# Effective hole mass and effective electron mass of crystals that contain titanium

This table holds effective hole mass and effective electron mass for 10 crystals that contain titanium. The calculations used PBE as implemented in CP2K 2026.2. Geometries were taken from an earlier relaxation with r2SCAN. Unlike the other columns, the mean atomic mass follows directly from the formula. Whether every crystal here can be made is not clear from these calculations. Some are hypothetical.

| crystal | structure | mean atomic mass (u) | hole mass (mₑ) | electron mass (mₑ) |
|---|---|---|---|---|
| ZrTiPb2O6 | P4/mmm | 65 | 0.4 | 0.27 |
| HfTiSn2O6 | Fm-3m | 56 | 0.4 | 0.24 |
| Sr2TiPbO6 | Amm2 | 53 | 1.3 | 0.50 |
| SrTi2PbO6 | P4/mmm | 49 | 0.5 | 0.61 |
| RbTiCuN2 | P-4m2 | 45 | 1.5 | 0.42 |
| BaTi2SnO6 | Amm2 | 45 | 2.5 | 0.93 |
| CaTi2PbO6 | P4/mmm | 44 | 0.5 | 0.61 |
| Ti2ZnGeO6 | R3 | 33 | 5.9 | 1.85 |
| SrTiAl2O6 | I-42m | 29 | 1.0 | 1.34 |
| Mg2TiGeO6 | Cc | 27 | 3.7 | 0.54 |

The 4 crystals that contain lead have a mean effective hole mass of 0.7 mₑ. For the others, the mean is 2.5 mₑ. Crystals with a larger effective hole mass mostly have a lower mean atomic mass. BaTi2SnO6 is an exception. Its effective hole mass is larger than that of SrTiAl2O6 (2.5 mₑ against 1.0 mₑ), but its mean atomic mass is higher (45 u against 29 u).